The table below gives the mean nearest-neighbour distance and minimum direct gap of 12 films with (001) faces, calculated with LDA in Quantum ESPRESSO.

```
crystal        crystal structure                    film  mean nearest-neighbour distance (Å)  minimum direct gap (eV)
LiF(001)               rock salt                  13.7 Å                                 1.94                     7.27
NaF(001)               rock salt                   6.8 Å                                 2.24                     5.92
MgO(001)                       –  8 Å, Mg at the surface                                 2.07                     3.73
SiO2(001)               P4_12_12                   5.1 Å                                 1.56                     3.44
WPbO4(001)                I4_1/a                   8.7 Å                                 1.91                     3.02
Al2O3(001)                  C2/m                  21.7 Å                                 1.77                     3.01
TiO2(001)               P4_2/mnm                   8.8 Å                                 1.79                     2.53
SrS(001)               rock salt                   8.9 Å                                 2.92                     2.27
TaNO(001)                 P2_1/c                   7.6 Å                                 1.94                     1.79
AlGaInN3(001)               P2_1                   4.9 Å                                 1.85                     1.29
Sc2AlN3(001)                Cmcm                   6.5 Å                                 2.06                     0.64
RuP4(001)                    P-1                  11.6 Å                                 2.20                     0.25
```

There is no clear connection between the mean nearest-neighbour distance and the minimum direct gap of these crystals. The mean nearest-neighbour distance ranges from 1.56 Å for SiO2(001) to 2.92 Å for SrS(001).